Results for crystals that contain gallium: mean nearest-neighbour distance and elastic constant C11

For 16 crystals that contain gallium, the mean nearest-neighbour distance and elastic constant C11 were calculated with GFN1-xTB using tblite 0.8.0, and the results are given below.

```json
[
  {"crystal": "ScGa3N4", "structure": "Pm-3m", "mean nearest-neighbour distance (Å)": 2.138, "C11 (GPa)": 245.36},
  {"crystal": "GaB3P4", "structure": "P-43m", "mean nearest-neighbour distance (Å)": 2.097, "C11 (GPa)": 209.80},
  {"crystal": "Sc2Ga5InN8", "structure": "P-42m", "mean nearest-neighbour distance (Å)": 1.961, "C11 (GPa)": 144.68},
  {"crystal": "AlGa2P3", "structure": "I-4m2", "mean nearest-neighbour distance (Å)": 2.420, "C11 (GPa)": 126.56},
  {"crystal": "AlGa2In2P5", "structure": "I-4m2", "mean nearest-neighbour distance (Å)": 2.467, "C11 (GPa)": 120.06},
  {"crystal": "Al3Ga2As2P3", "structure": "R3m", "mean nearest-neighbour distance (Å)": 2.411, "C11 (GPa)": 119.30},
  {"crystal": "Al3GaAs3P", "structure": "R3m", "mean nearest-neighbour distance (Å)": 2.411, "C11 (GPa)": 113.75},
  {"crystal": "Al2GaAs3", "structure": "I-4m2", "mean nearest-neighbour distance (Å)": 2.431, "C11 (GPa)": 107.24},
  {"crystal": "GaIn6P7", "structure": "R3m", "mean nearest-neighbour distance (Å)": 2.545, "C11 (GPa)": 106.76},
  {"crystal": "Ga5InAs3P3", "structure": "P3m1", "mean nearest-neighbour distance (Å)": 2.446, "C11 (GPa)": 106.14},
  {"crystal": "GaAl3As4", "structure": "P3m1", "mean nearest-neighbour distance (Å)": 2.426, "C11 (GPa)": 105.64},
  {"crystal": "GaAlAs2", "structure": "P-4m2", "mean nearest-neighbour distance (Å)": 2.440, "C11 (GPa)": 104.93},
  {"crystal": "AlGaInAs3", "structure": "P3m1", "mean nearest-neighbour distance (Å)": 2.476, "C11 (GPa)": 92.72},
  {"crystal": "Ga4SbAsP2", "structure": "I-42m", "mean nearest-neighbour distance (Å)": 2.484, "C11 (GPa)": 92.56},
  {"crystal": "Ga3InAs4", "structure": "P-43m", "mean nearest-neighbour distance (Å)": 2.491, "C11 (GPa)": 83.81},
  {"crystal": "Ga3AlAs4", "structure": "P-43m", "mean nearest-neighbour distance (Å)": 2.453, "C11 (GPa)": 74.91}
]
```

The largest mean nearest-neighbour distance was found for GaIn6P7, at 2.545 Å. The smallest mean nearest-neighbour distance belonged to Sc2Ga5InN8, at 1.961 Å. A larger mean nearest-neighbour distance generally went together with a lower elastic constant C11.

AlGa2In2P5 and GaAl3As4 did not follow this tendency. AlGa2In2P5 had the larger mean nearest-neighbour distance of the two (2.467 Å against 2.426 Å), but its elastic constant C11 of 120.06 GPa was higher than the 105.64 GPa of GaAl3As4. GaIn6P7 also departed from the tendency when compared with Ga3AlAs4. Its mean nearest-neighbour distance was larger (2.545 Å against 2.453 Å), but its elastic constant C11 was higher (106.76 GPa against 74.91 GPa). The calculations did not settle whether every crystal listed can be made. Some are known only on paper.